# Effective hole mass and band gap in crystals that contain gallium, computed values

Here you find calculated effective hole mass and band gap for 7 crystals that contain gallium. The method is TM, and the program is VASP. The structures used here come from an earlier relaxation with HSE06, which is another method.

| crystal | structure | hole mass (mₑ) | band gap (eV) |
|---|---|---|---|
| Al4GaAsP4 | Cm | 0.36 | 1.49 |
| GaAlP2 | P3m1 | 0.35 | 1.62 |
| GaAlSb2 | P3m1 | 0.14 | 0.43 |
| SrAlGaS4 | P4/nbm | 0.93 | 2.85 |
| AlGaTeS2 | Pmm2 | 2.02 | 2.45 |
| GaBiTeO6 | P312 | 0.60 | 2.58 |
| GaAlAs2 | P3m1 | 0.21 | 1.07 |

The effective hole mass is largest for AlGaTeS2 (2.02 mₑ) and smallest for GaAlSb2 (0.14 mₑ). Crystals with a larger effective hole mass tend to have a larger band gap as well. Compare Al4GaAsP4 (effective hole mass 0.36 mₑ, band gap 1.49 eV) with GaAlP2 (effective hole mass 0.35 mₑ, band gap 1.62 eV). Al4GaAsP4 has the larger effective hole mass, yet the smaller band gap. Going down a group gives this series: GaAlP2 0.35 mₑ, GaAlAs2 0.21 mₑ, GaAlSb2 0.14 mₑ. The effective hole mass drops with every step.